# Crystals of space group R3m that contain sulfur and their density and volume per atom

Table entries give the density and volume per atom for 10 crystals of space group R3m that contain sulfur. These values come from CHGNet 0.3.0 calculations carried out in the chgnet package. Unlike the other columns, the mean atomic mass comes from the formula alone.

```
crystal     density (g/cm³)  volume per atom (Å³)  mean atomic mass (u)
MgZn4S5                3.56                20.810                    45
NiS                    5.46                13.812                    45
ZnS                    4.00                20.236                    49
Cs2CdSeSO6             4.65                18.988                    53
Zn2SeS                 4.60                21.843                    60
Zn2Cd2HgS5             4.99                23.846                    72
MgCdTeS                4.21                29.205                    74
ZnHgS2                 5.84                23.456                    83
GeSnTeS                5.49                26.530                    88
GaAuTeS                6.71                26.385                   107
```

Crystals with a higher density tend to have a higher mean atomic mass as well. NiS and MgCdTeS run against this tendency. NiS has the higher density (5.46 g/cm³ against 4.21 g/cm³), yet its mean atomic mass is lower (45 u against 74 u). The density of MgCdTeS is lower than that of NiS despite its heavier atoms. The explanation lies in the volume per atom. For MgCdTeS it is 29.205 Å³, and for NiS it is 13.812 Å³. Density is the mean atomic mass divided by this volume, so the larger volume of MgCdTeS accounts for the difference. The density ranges from 3.56 g/cm³ for MgZn4S5 to 6.71 g/cm³ for GaAuTeS. With densities of 5.46 g/cm³ and 5.49 g/cm³, NiS and GeSnTeS are close in density. In mean atomic mass they are far apart, at 45 u and 88 u.